The following table gives calculated band gaps for 8 crystals of space group R3m. The calculations used LDA as implemented in Quantum ESPRESSO 7.5. The geometries used here come from an earlier relaxation with PBE+D3(BJ). The mean atomic mass is determined by the formula and is independent of the calculations.

```
crystal   band gap (eV)  mean atomic mass (u)
H6CNF              5.88                  5.67
Bi2Te2Se           0.28                150.43
Sb2TeSeS           0.49                 96.43
WTeSe              0.66                130.14
AlCuAsCl           0.00                 50.23
Nb2SeS3            0.00                 60.16
Ta2Se3S            0.00                105.15
ZnGePbS4           0.00                 67.64
```

The table shows no clear relation between the band gap and the mean atomic mass.